Band gap, energy above the bulk and mean nearest-neighbour distance of sheets that contain molybdenum from calculation

We calculate the band gap, energy above the bulk and mean nearest-neighbour distance of 20 sheets that contain molybdenum with r2SCAN+D3(BJ), using VASP, and collect the results in the table below.

| crystal | form | band gap (eV) | energy above the bulk (J/m²) | mean nearest-neighbour distance (Å) |
|---|---|---|---|---|
| TiMoTe4 | single layer | 0.00 | 0.6 | 2.7401 |
| TaMoSe4 | 2 layers | 0.00 | 0.5 | 2.5510 |
| TaMoS4 | 2 layers | 0.00 | 0.5 | 2.4224 |
| WMoSeS3 | 3 layers | 0.65 | 0.5 | 2.4217 |
| VMoS4 | single layer | 0.00 | 0.5 | 2.3578 |
| NbMoSe4 | single layer | 0.00 | 0.5 | 2.5497 |
| ReMoSeS3 | single layer | 0.00 | 0.5 | 2.4040 |
| Mo4Te2SeS5 | 2 layers | 0.67 | 0.5 | 2.4607 |
| TaMoSe2S2 | 3 layers | 0.00 | 0.5 | 2.4656 |
| WMo3S8 | 2 layers | 1.30 | 0.5 | 2.3998 |
| MoSeS | 5 layers | 0.32 | 0.5 | 2.4457 |
| W2MoSe3S3 | 2 layers | 1.28 | 0.5 | 2.4410 |
| WMo2Se6 | 2 layers | 1.34 | 0.5 | 2.5265 |
| W2MoSeS5 | single layer | 1.85 | 0.4 | 2.4144 |
| ReWMo2S8 | single layer | 0.00 | 0.4 | 2.3918 |
| Mo2Se3S | single layer | 1.62 | 0.4 | 2.4641 |
| Mo2SeS3 | single layer | 1.73 | 0.4 | 2.4201 |
| Mo4Se7S | single layer | 1.59 | 0.4 | 2.4840 |
| W3MoTeS7 | single layer | 1.77 | 0.4 | 2.4263 |
| Mo4Se5S3 | single layer | 1.65 | 0.4 | 2.4517 |

If you average the band gap over the 3 crystals that contain tantalum, you get 0.00 eV. For the remaining crystals you get 0.93 eV. The band gap and the energy above the bulk mostly move in opposite directions: where the band gap is larger, the energy above the bulk is usually lower. WMo2Se6 and ReWMo2S8 go against the tendency. The band gap of WMo2Se6 is larger (1.34 eV, compared with 0.00 eV), and still its energy above the bulk is higher: 0.5 J/m² compared with 0.4 J/m².